Computed values of electron affinity, minimum direct gap and ionisation energy for films that contain tellurium

The following table gives calculated values for the electron affinity, minimum direct gap and ionisation energy of 10 films that contain tellurium. All values come from PBE0@PBE calculations performed in GPAW. The atomic positions and cell shapes had been optimized beforehand with r2SCAN.

```
crystal          crystal structure    film  electron affinity (eV)  minimum direct gap (eV)  ionisation energy (eV)
ZrGeTe4(110)                Cmc2_1   7.7 Å                    3.74                      1.7                   5.383
MgTe(110)                rock salt  16.7 Å                    3.76                      1.8                   5.592
Ge6TeSe5(010)                   Cm   5.9 Å                    3.72                      2.3                   5.818
CdTe(11-20)               wurtzite  13.8 Å                    3.48                      2.7                   6.147
Cs2TeI6(111)                 Fm-3m  20.1 Å                    3.82                      2.8                   6.519
SrTe(110)                rock salt  11.9 Å                    2.00                      2.9                   4.921
ZnCd2Te2Se(010)               Imm2   4.4 Å                    3.08                      3.0                   6.101
Cd2TeSe(100)                Pmn2_1   6.7 Å                    3.35                      3.1                   6.487
ZnCdTe2(100)                Pmn2_1   9.0 Å                    3.01                      3.2                   6.239
Cs2TeCl6(111)                Fm-3m   6.0 Å                    2.60                      4.5                   6.903
```

A larger electron affinity is usually accompanied by a smaller minimum direct gap in this table. An exception is Cs2TeI6(111) compared with ZrGeTe4(110). Its electron affinity is larger: 3.82 eV versus 3.74 eV. Its minimum direct gap is larger: 2.8 eV versus 1.7 eV.